# Longitudinal speed of sound, Debye temperature, elastic constant C33 and density of crystals of space group P4/mmm

The longitudinal speed of sound, Debye temperature, elastic constant C33 and density below are computed values. We got them with PET-OMAD-S in UPET, for 12 crystals of space group P4/mmm.

```
crystal	longitudinal speed of sound (km/s)	elastic Debye temperature (K)	C33 (GPa)	density (g/cm³)
NbAlRu2	6.36	481	397	9.315
TaRh	4.73	309	381	15.332
NbCo2Rh	6.27	516	347	10.406
BaSrHf2O6	6.08	482	340	8.025
Al2CuRu	6.26	494	259	6.987
TiTaAl2	5.50	400	205	7.359
Ti2TaAl5	6.23	486	192	5.435
Mg2AsH	5.67	431	147	3.226
ZnHgS2	4.12	265	133	7.542
Li2InPb	2.83	188	57	6.902
Li2MgBi	3.69	283	55	5.006
LuYMg6	4.26	253	42	3.496
```

The density runs from 3.226 g/cm³ for Mg2AsH up to 15.332 g/cm³ for TaRh. Put the density next to the elastic constant C33. Mostly, when one goes up, so does the other. The trend isn't perfect. Compare ZnHgS2 with Al2CuRu. Density: 7.542 g/cm³ and 6.987 g/cm³. Elastic constant C33: 133 GPa and 259 GPa. So ZnHgS2 has the higher density, but its elastic constant C33 is lower. Al2CuRu and Li2InPb have nearly equal densities, 6.987 g/cm³ and 6.902 g/cm³. Their elastic constants C33 differ clearly, 259 GPa and 57 GPa. There are 3 crystals here that contain magnesium. On average their density is 3.909 g/cm³, against 8.589 g/cm³ for the remaining ones.